Listed below are the mean nearest-neighbour distance and formation energy of 9 crystals of three elements. All values were calculated with r2SCAN in VASP.

```
crystal           mean nearest-neighbour distance (Å)  formation energy (eV/atom)
Nb6CN2 (P-3m1)                                  2.178                     -0.8513
ZrHfO4 (Pmmn)                                   2.064                     -3.8270
GaAlAs2 (Cm)                                    2.454                     -0.5326
SnAs2Te4 (I-4m2)                                2.904                      0.0711
Ti3WSi4 (Pmm2)                                  2.616                     -0.3566
GaIn3S6 (R3)                                    2.501                     -0.7062
AgAsSe2 (R3m)                                   2.749                     -0.0520
HfMoO5 (Cm)                                     1.874                     -2.7549
Ti3Al2Ga (C2/m)                                 2.797                     -0.4813
```

- The formation energy is highest for SnAs2Te4 (0.0711 eV/atom) and lowest for ZrHfO4 (-3.8270 eV/atom).
- In general, the mean nearest-neighbour distance is larger for crystals whose formation energy is higher.
- One exception is GaAlAs2, whose formation energy (-0.5326 eV/atom) is higher than that of GaIn3S6 (-0.7062 eV/atom) while its mean nearest-neighbour distance (2.454 Å) is smaller than that of GaIn3S6 (2.501 Å).
- Crystals that contain arsenic (3 in the table) average -0.1712 eV/atom in formation energy, the others -1.4962 eV/atom.